We calculated the outward shift of the neighbours, maximum shift of a host atom and maximum gap near the Fermi level of 8 gallium vacancies in crystals that contain arsenic. The method was PBE, and the program was GPAW.

| crystal | crystal structure | defect | mean outward shift of neighbours (Å) | max. shift of a host atom (Å) | max. gap near the Fermi level (eV) |
|---|---|---|---|---|---|
| GaAlAs2 | C2 | Ga vacancy (site 2 of 2), cell of 35 atoms | -0.24 | 0.27 | 0.9 |
| AlGa2As2P | Pm | Ga vacancy (site 2 of 4), cell of 23 atoms | -0.14 | 0.19 | 0.7 |
| AlGa2As3 | P3m1 | Ga vacancy (site 1 of 2), cell of 23 atoms | -0.20 | 0.27 | 0.5 |
| AlGa4As5 | Cm | Ga vacancy (site 1 of 4), cell of 29 atoms | -0.23 | 0.27 | 0.5 |
| Ga3AlAs4 | P3m1 | Ga vacancy (site 1 of 3), cell of 31 atoms | -0.19 | 0.26 | 0.3 |
| AlGa7As8 | Cm | Ga vacancy (site 1 of 5), cell of 31 atoms | -0.18 | 0.23 | 0.2 |
| AlGa2SbAs2 | Cm | Ga vacancy (site 3 of 4), cell of 23 atoms | -0.22 | 0.57 | 0.2 |
| GaAs | I-4m2 | Ga vacancy, −2% biaxial strain in the (001) plane, cell of 31 atoms | -0.29 | 0.30 | 0.2 |

Of all crystals listed, the Ga vacancy in AlGa2As2P has the largest outward shift of the neighbours (-0.14 Å). The Ga vacancy in GaAs has the smallest outward shift of the neighbours (-0.29 Å). Outward shift of the neighbours and maximum shift of a host atom tend to move in opposite directions. Where the outward shift of the neighbours is larger, the maximum shift of a host atom is usually smaller. Compare the Ga vacancy in AlGa2SbAs2 with the Ga vacancy in GaAlAs2. The outward shift of the neighbours is -0.22 Å for the Ga vacancy in AlGa2SbAs2 and -0.24 Å for the Ga vacancy in GaAlAs2. The maximum shift of a host atom, however, is 0.57 Å for the Ga vacancy in AlGa2SbAs2 and 0.27 Å for the Ga vacancy in GaAlAs2, so that of the Ga vacancy in AlGa2SbAs2 is larger.